For 16 crystals that contain beryllium, the density and volume per atom were calculated with PBE, using VASP 6.6.1, and are given below. Unlike the other columns, the mean atomic mass followed directly from the chemical formula.

```
crystal               density (g/cm³)  volume per atom (Å³)  mean atomic mass (u)
BeTeS4 (Cmmm)                     3.7                 19.97                    44
BeTe2 (P6/mmm)                    5.8                 25.31                    88
NaBe4 (P2_1/m)                    1.5                 12.69                    12
BeH2 (Amm2)                       0.7                  8.99                     4
K2Be2Pt (P6/mmm)                  3.0                 32.59                    58
Mg3BeS (P-31m)                    2.0                 19.36                    23
Be3Al2 (C2/m)                     1.7                 15.60                    16
LiBe3 (P4/mmm)                    1.5                  9.13                     8
NaBe2 (P4/mmm)                    1.1                 20.44                    14
BeTe (P4_2/mbc)                   3.3                 34.73                    68
KBeCl3 (P4/mbm)                   2.5                 20.57                    31
MgBe2Te2O (P4mm)                  4.1                 21.38                    52
Be3Te2O (P3m1)                    4.7                 17.75                    50
Mg2BeS3 (I4mm)                    2.1                 20.35                    26
Be2Ge (antifluorite)              3.9                 12.94                    30
Zn2Be3Se5 (Cm)                    4.6                 19.79                    55
```

In most cases, a higher mean atomic mass went with a higher density. One counterexample was BeTe, whose mean atomic mass of 68 u was higher than that of Be3Te2O, at 50 u. Its density, 3.3 g/cm³, was nevertheless lower than the 4.7 g/cm³ found for Be3Te2O. The atoms of BeTe were heavier than those of Be3Te2O, yet BeTe was the less dense crystal. The reason was its larger volume per atom, 34.73 Å³ compared with 17.75 Å³. Splitting the table into the 5 crystals that contain tellurium and the rest gave mean densities of 4.3 g/cm³ and 2.2 g/cm³.